The table lists the band gaps of 13 crystals of space group I-4, calculated with r2SCAN+rVV10 in VASP 6.6.1. Before these calculations, the crystal structures were relaxed with PBEsol. The mean atomic mass is not a calculated result. It follows from the formula.

| crystal | mean atomic mass (u) | band gap (eV) |
|---|---|---|
| LiGeBO4 | 22.05 | 5.315 |
| BaTiSnPbO6 | 60.71 | 3.416 |
| MgZn4S5 | 44.61 | 2.985 |
| BaSrZrTiO6 | 46.00 | 2.941 |
| SiGeSn2O8 | 38.84 | 2.324 |
| Hf5SiN8 | 73.76 | 2.121 |
| HfSnS4 | 70.91 | 1.855 |
| KAuRe2O8 | 61.37 | 1.613 |
| Ga2CdTe4 | 108.89 | 1.426 |
| CaIn2Te4 | 111.45 | 1.411 |
| ZnIn2Te4 | 115.06 | 1.349 |
| AlGaIn2Sb4 | 101.67 | 0.672 |
| ZrSnTe4 | 120.06 | 0.305 |

- At 5.315 eV, the band gap of LiGeBO4 is the largest. At 0.305 eV, that of ZrSnTe4 is the smallest.
- As a tendency, the band gap is smaller where the mean atomic mass is higher.
- The tendency does not hold for BaTiSnPbO6 against SiGeSn2O8. With a mean atomic mass of 60.71 u against 38.84 u, BaTiSnPbO6 still has a band gap of 3.416 eV, which is larger than the 2.324 eV of SiGeSn2O8.